Crystals that contain manganese compared by density and formation energy

The following table gives calculated density and formation energy for 12 crystals that contain manganese. The calculations used PBE and were carried out in GPAW 26.7.0. The mean atomic mass in the table is not a calculated result. It follows directly from the formula.

```
crystal,structure,density (g/cm³),mean atomic mass (u),formation energy (eV/atom)
CaMnSe3,I4/mcm,4.92,66.39,-0.891
MgMnS2,Cm,3.30,35.84,-0.837
Mn2PBr,Cm,4.59,55.19,-0.340
MnAlFe2,Heusler,7.00,48.40,-0.186
Mn6PtIr,P-6m2,12.55,89.62,-0.168
HfMn6Ge2Sn4,P6/mmm,8.96,86.79,-0.167
MnNi2Ge2,Cmcm,7.44,63.52,-0.146
TaMnFe4,P-6m2,9.95,76.54,-0.080
MnFePt,Imm2,12.09,101.95,-0.047
MnFeSn4,I422,8.33,97.60,0.016
Mn2In8CuAg,P422,7.80,99.99,0.047
Mn4H5,P-42m,5.46,24.98,0.091
```

Sorting by density and by mean atomic mass gives broadly similar orders, since crystals with a higher density tend to have a higher mean atomic mass. When TaMnFe4 and Mn2In8CuAg are compared, the tendency is reversed: TaMnFe4 has the higher density, 9.95 g/cm³ against 7.80 g/cm³, yet its mean atomic mass is lower, 76.54 u against 99.99 u. Mn2In8CuAg is the less dense of the two even though its atoms are heavier. The reason is that they take up more room: the volume per atom is 21.3 Å³ for Mn2In8CuAg against 12.8 Å³ for TaMnFe4. Density is mean atomic mass divided by volume per atom, so the extra volume more than cancels the extra mass.